This table holds the formation energy, elastic constant C12 and elastic constant C44 of 9 crystals of space group Pm-3m, calculated with SevenNet-l3i5 in SevenNet.

| crystal | formation energy (eV/atom) | C12 (GPa) | C44 (GPa) |
|---|---|---|---|
| Sr3SnO | -1.52 | 22.9 | 19.52 |
| Y4PTe3 | -1.36 | 23.0 | 10.22 |
| Sc3InN | -1.16 | 42.7 | 49.01 |
| Te3Se5 | 0.11 | 69.2 | 5.73 |
| VAl3N | 0.13 | 81.8 | 39.35 |
| Ti4C3N | -1.17 | 125.1 | 156.08 |
| TiIn3N4 | -0.02 | 137.1 | 71.38 |
| GaW3C | 0.25 | 172.3 | 31.61 |
| CoNi3W8 | 0.66 | 190.1 | 29.99 |

Sorting by formation energy roughly sorts by elastic constant C12 too, since higher formation energies tend to come with higher elastic constants C12. Te3Se5 and Ti4C3N go against this. Te3Se5 has the higher formation energy of the two, 0.11 eV/atom compared with -1.17 eV/atom, but its elastic constant C12, 69.2 GPa, is lower than the 125.1 GPa of Ti4C3N. Similar formation energy does not mean similar elastic constant C12 here: Sc3InN (-1.16 eV/atom, 42.7 GPa) and Ti4C3N (-1.17 eV/atom, 125.1 GPa). Of all entries, CoNi3W8 comes out with the highest formation energy (0.66 eV/atom). The lowest formation energy is that of Sr3SnO, at -1.52 eV/atom.